We calculated density and mean nearest-neighbour distance for 16 crystals of space group P4mm with MACE-MPA-0 in MACE, and the results are collected in the table below. The mean atomic mass in the table is not a calculated result. It follows directly from the formula. As usual with this kind of calculation, it is not clear that every crystal here can be made. Some exist only on paper.

```
crystal     density (g/cm³)  mean atomic mass (u)  mean nearest-neighbour distance (Å)
Mn3Co3Pt2            11.589                 91.47                                2.574
LaZn2PC               5.681                 62.53                                2.310
TiTaW2               14.777                149.12                                2.762
AlAuTeSe              7.632                107.63                                2.684
Cu3Ag3Sn2             9.069                 93.96                                2.779
CoPtSiGe             10.639                 88.68                                2.379
VSiGe                 6.140                 50.55                                2.582
YAlInN3               6.052                 45.45                                2.140
ZrHf3C2N2            11.531                 84.84                                2.262
Ca2LaPC               3.525                 52.41                                2.485
TaSiGe               10.033                 93.89                                2.711
HfNbPb2O6             8.922                 78.18                                2.116
CaHf2PbO6             8.120                 70.03                                2.132
Ba2VPN4               5.611                 51.58                                2.075
LaGdPd2Sb4            8.218                124.50                                2.967
NaRu2BiO6             6.902                 53.01                                2.076
```

Sorting by mean nearest-neighbour distance mostly sorts by mean atomic mass as well: crystals with a larger mean nearest-neighbour distance generally show a higher mean atomic mass. VSiGe goes against this: its mean nearest-neighbour distance is larger than that of HfNbPb2O6 (2.582 Å against 2.116 Å), yet its mean atomic mass is lower (50.55 u against 78.18 u). The mean nearest-neighbour distance hardly differs between TiTaW2 (2.762 Å) and Cu3Ag3Sn2 (2.779 Å), while the mean atomic mass clearly does (149.12 u and 93.96 u).